## Data set on crystals of space group Cm that contain sulfur: band gaps

This section reports the band gaps of 7 crystals of space group Cm that contain sulfur. The values were calculated with the unnamed code, using PBE0. All structures were relaxed beforehand with PBEsol, and these geometries were kept for the present calculations. Unlike the other columns, the mean atomic mass is obtained directly from the composition.

| crystal | band gap (eV) | mean atomic mass (u) |
|---|---|---|
| Sn3Pb3SeS5 | 0.66 | 101.42 |
| Hg3SeS2 | 0.76 | 124.14 |
| ZnHgPb2S4 | 1.97 | 101.08 |
| ZnCd2HgS4 | 2.05 | 77.38 |
| Mg2ZnHgS4 | 2.92 | 55.35 |
| Zn5HgSe2S4 | 3.06 | 67.81 |
| Zn3SeS2 | 3.64 | 56.54 |

The smallest band gap was calculated for Sn3Pb3SeS5, 0.66 eV, whereas Zn3SeS2 reaches the largest band gap in the set, 3.64 eV. In general, the mean atomic mass is lower where the band gap is larger. A counterexample is Hg3SeS2, whose band gap (0.76 eV) is larger than that of Sn3Pb3SeS5 (0.66 eV) but whose mean atomic mass (124.14 u) is higher than the value for Sn3Pb3SeS5 (101.42 u).